The table below lists the elastic constant C44, mean nearest-neighbour distance, formation energy and band gap of 8 crystals that contain barium. All values were calculated with LDA in Quantum ESPRESSO.

```json
[
  {"crystal": "BaZrO3", "structure": "cubic perovskite", "C44 (GPa)": 88.98, "mean nearest-neighbour distance (Å)": 2.249, "formation energy (eV/atom)": -3.6786, "band gap (eV)": 3.178},
  {"crystal": "BaSrTi2O6", "structure": "Fm-3m", "C44 (GPa)": 126.27, "mean nearest-neighbour distance (Å)": 2.114, "formation energy (eV/atom)": -3.5412, "band gap (eV)": 1.817},
  {"crystal": "BaNbO3", "structure": "cubic perovskite", "C44 (GPa)": 86.66, "mean nearest-neighbour distance (Å)": 2.192, "formation energy (eV/atom)": -3.2693, "band gap (eV)": 0.000},
  {"crystal": "Ba2TaAlO6", "structure": "Fm-3m", "C44 (GPa)": 138.57, "mean nearest-neighbour distance (Å)": 2.123, "formation energy (eV/atom)": -3.4191, "band gap (eV)": 3.633},
  {"crystal": "BaLiH3", "structure": "cubic perovskite", "C44 (GPa)": 48.32, "mean nearest-neighbour distance (Å)": 2.112, "formation energy (eV/atom)": -0.6796, "band gap (eV)": 2.007},
  {"crystal": "BaHF", "structure": "half-Heusler", "C44 (GPa)": 27.71, "mean nearest-neighbour distance (Å)": 2.642, "formation energy (eV/atom)": -2.3507, "band gap (eV)": 3.396},
  {"crystal": "BaTaO3", "structure": "cubic perovskite", "C44 (GPa)": 81.63, "mean nearest-neighbour distance (Å)": 2.191, "formation energy (eV/atom)": -3.2927, "band gap (eV)": 0.000},
  {"crystal": "Ba2AsCl", "structure": "R-3m", "C44 (GPa)": 24.24, "mean nearest-neighbour distance (Å)": 3.204, "formation energy (eV/atom)": -1.7985, "band gap (eV)": 0.798}
]
```

The elastic constant C44 is highest for Ba2TaAlO6 (138.57 GPa). It is lowest for Ba2AsCl (24.24 GPa). On the whole, the crystals with the higher elastic constant C44 are those with the lower formation energy. The tendency does not hold for Ba2TaAlO6 and BaZrO3. Although the elastic constant C44 is higher for Ba2TaAlO6, at 138.57 GPa compared with 88.98 GPa, its formation energy of −3.4191 eV/atom is higher than the −3.6786 eV/atom of BaZrO3. The 5 crystals that contain oxygen have a mean elastic constant C44 of 104.42 GPa. The others average 33.42 GPa.